**Crystals of space group I-4m2: longitudinal speed of sound, elastic constant C44 and elastic constant C13**

Each row gives one of 7 crystals of space group I-4m2, with the longitudinal speed of sound, elastic constant C44 and elastic constant C13 calculated with Stillinger-Weber in LAMMPS 22 Jul 2025.

| crystal | longitudinal speed of sound (km/s) | C44 (GPa) | C13 (GPa) |
|---|---|---|---|
| Cd2HgTe3 | 3.174 | 21 | 33 |
| CdHg2S3 | 3.950 | 34 | 51 |
| Hg5TeS4 | 3.353 | 26 | 53 |
| Zn5Te3Se2 | 4.445 | 34 | 54 |
| Zn2CdS3 | 5.116 | 28 | 55 |
| Zn5Se2S3 | 5.032 | 30 | 63 |
| Zn3TeS2 | 5.229 | 27 | 68 |

- At 5.229 km/s, the longitudinal speed of sound of Zn3TeS2 is the highest in the table. That of Cd2HgTe3, at 3.174 km/s, is the lowest.
- Crystals with a higher elastic constant C13 tend to have a higher longitudinal speed of sound, though not in every case.
- Hg5TeS4 runs against this: its elastic constant C13 is higher than that of CdHg2S3 (53 GPa against 51 GPa), yet its longitudinal speed of sound is lower (3.353 km/s against 3.950 km/s).
- Averaged over the 4 crystals that contain zinc, the longitudinal speed of sound is 4.955 km/s, against 3.492 km/s for the rest.